## Table of calculated elastic constant C44 and maximum zone-centre phonon frequency without LO shift for crystals that contain selenium

Listed below are the elastic constant C44 and maximum zone-centre phonon frequency without LO shift of 17 crystals that contain selenium, as calculated with WC using SIESTA. Calculations of this kind do not show whether all of these crystals can be made, and some of them exist only on paper.

| crystal | structure | C44 (GPa) | max. phonon at Γ, no LO shift (cm⁻¹) |
|---|---|---|---|
| SnPbSeS | R3m | 52 | 188.33 |
| Hg2SeS | R-3m | 34 | 214.51 |
| ZnSe | wurtzite | 20 | 222.49 |
| GaCuSe2 | I-42d | 34 | 244.48 |
| LiSbSe2 | R-3m | 31 | 269.63 |
| Mg2HgTe2Se | P3m1 | 10 | 273.25 |
| MgHgSe2 | P3m1 | 10 | 274.93 |
| BaCa2PbSe | P4/mmm | 9 | 295.07 |
| Al2GaInSe6 | R3 | 27 | 298.50 |
| MgZn2Se3 | I-4m2 | 25 | 328.20 |
| Zn3Cd2Se2S3 | R3m | 15 | 332.57 |
| Zn3CdSeS3 | P3m1 | 17 | 335.71 |
| ZnAlSbSe | R3m | 23 | 344.83 |
| Cu2HgSiSe4 | I-42m | 30 | 399.56 |
| Li2HgSiSe4 | I-42m | 11 | 445.03 |
| ZnAlPSe | R3m | 32 | 445.36 |
| Sn2SeO3 | R-3m | 43 | 524.67 |

- The elastic constant C44 ranges from 9 GPa for BaCa2PbSe to 52 GPa for SnPbSeS.
- For the crystals in the table, the maximum zone-centre phonon frequency without LO shift gives no clear indication of the elastic constant C44.
- Comparable values of the maximum zone-centre phonon frequency without LO shift are obtained for Li2HgSiSe4 and ZnAlPSe (445.03 cm⁻¹ and 445.36 cm⁻¹). Their elastic constants C44, however, are clearly different: 11 GPa for Li2HgSiSe4 and 32 GPa for ZnAlPSe.